Each of the 7 crystals that contain lutetium below appears with its volume per atom, minimum optical phonon frequency and maximum zone-centre phonon frequency without LO shift, computed with PBEsol in GPAW.

| crystal | structure | volume per atom (Å³) | min. optical phonon at Γ (cm⁻¹) | max. phonon at Γ, no LO shift (cm⁻¹) |
|---|---|---|---|---|
| Lu2O3 | P-3m1 | 12.546 | 101.0 | 535 |
| KLuF4 | R-3m | 15.236 | 77.8 | 466 |
| LuAl2 | cubic Laves | 18.861 | 111.3 | 434 |
| LuRu2Si2 | I4/mmm | 15.936 | 107.4 | 433 |
| LiLuCu2 | Heusler | 16.253 | 92.8 | 342 |
| LuAlNiRe | F-43m | 15.403 | 143.4 | 278 |
| LuMg3 | Cu3Au type | 23.712 | 151.6 | 230 |

Across the table, maximum zone-centre phonon frequency without LO shift and volume per atom tend to move in opposite directions: where the maximum zone-centre phonon frequency without LO shift is higher, the volume per atom is mostly smaller. For LuAl2 and LuAlNiRe, the tendency is reversed. Although LuAl2 has the higher maximum zone-centre phonon frequency without LO shift (434 cm⁻¹ against 278 cm⁻¹), its volume per atom of 18.861 Å³ is larger than that of LuAlNiRe, 15.403 Å³. Among these crystals, the largest volume per atom belongs to LuMg3, at 23.712 Å³, and the smallest to Lu2O3, at 12.546 Å³.